This table holds formation energy, degree of spin polarisation near the Fermi level and net spin moment per atom of 11 crystals of space group Pm, each computed with PBE using GPAW 26.7.0.

```
crystal,formation energy (eV/atom),degree of spin polarisation (%),net moment per atom (μB)
MnFe4Ni3Pt2,-0.107,39.77,1.705
Co5Cu2Ag,0.242,70.06,1.056
NaLiMn2Te4,-0.298,61.77,1.004
NaLiMn2Se4,-0.544,99.84,1.000
Nb2FeCoS2,-0.421,10.37,0.518
Co2CuRu3,0.223,18.21,0.487
Co4Si3Ge,-0.422,22.70,0.136
Co2PdRuGe4,-0.248,14.15,0.128
HfV3Si3Ge,-0.383,15.02,0.122
Hf3MoSi4,-0.630,6.98,0.069
ZnCdCu2O4,-0.728,22.47,0.062
```

The net spin moment per atom and the degree of spin polarisation near the Fermi level tend to rise together, with some exceptions. Nb2FeCoS2 and ZnCdCu2O4 run against this: Nb2FeCoS2 has the larger net spin moment per atom (0.518 μB against 0.062 μB), yet its degree of spin polarisation near the Fermi level is lower, 10.37 % against 22.47 %. Of all entries, NaLiMn2Se4 has the highest degree of spin polarisation near the Fermi level at 99.84 %, while Hf3MoSi4 has the lowest at 6.98 %. Whether every crystal here can actually be made is not settled by calculations of this kind. Some are known only on paper.